### Films that contain lithium: electron affinity and band gap

In the following table I have gathered the electron affinity and band gap of 20 films that contain lithium, which were obtained from HSE06@PBE calculations carried out in GPAW. Before these calculations, the structures of the crystals had been relaxed with a different method, PBE.

| crystal | crystal structure | film | electron affinity (eV) | band gap (eV) |
|---|---|---|---|---|
| LiGaO2(110) | P4/mmm | 6.4 Å | 4.93 | 2.0 |
| LiAgF2(100) | Pmn2_1 | 9.4 Å | 4.70 | 2.8 |
| LiSbSe2(010) | Cm | 5.7 Å | 4.10 | 1.3 |
| LiGaAsI(11-20) | R3m | 12.4 Å | 3.77 | 1.7 |
| Li3PSe2S2(100) | P-42_1m | 15.4 Å | 3.72 | 2.8 |
| LiZnSb(10-10) | P6_3mc | 15.5 Å | 3.71 | 0.8 |
| LiZnN(110) | half-Heusler | 5.2 Å | 3.50 | 1.5 |
| LiNbO3(10-11) | R-3 | 4.3 Å | 3.26 | 5.0 |
| Li2AgSb(100) | Cmcm | 8.1 Å | 2.96 | 0.8 |
| Li2AlGaO4(010) | C2/m | 5.8 Å | 2.83 | 4.8 |
| Li3As(11-20) | P6/mmm | 9.0 Å | 2.78 | 1.7 |
| LiTaO3(11-20) | R-3 | 7.9 Å | 2.24 | 5.9 |
| LiI(110) | rock salt | 17.0 Å | 1.87 | 4.7 |
| Li4IN(11-20) | R-3m | 5.8 Å | 1.79 | 2.7 |
| NaLiCl2O8(010) | Amm2 | 10.2 Å | 1.61 | 7.4 |
| Li2Te(111) | antifluorite | 11.3 Å | 1.53 | 3.5 |
| LiCl(10-10) | – | 14 Å, Cl at the surface | 1.48 | 7.1 |
| Na2LiF3(10-10) | P-3m1 | 11.0 Å | 1.32 | 7.2 |
| Li4Cl3F(10-10) | – | 14 Å, F at the surface | 1.08 | 7.0 |
| Li2SO4(100) | P2_1/c | 8.1 Å | 1.00 | 7.5 |

If the table is split into the 3 crystals that contain chlorine and the others, the mean band gap is 7.2 eV for the first group and 3.3 eV for the second. Crystals with a larger band gap tend to have a smaller electron affinity, although this is a general tendency and not a strict rule. Not all crystals fit this pattern, as the case of LiAgF2(100) and Li2AgSb(100) shows: the band gap of LiAgF2(100) is larger (2.8 eV against 0.8 eV), while its electron affinity is larger (4.70 eV against 2.96 eV).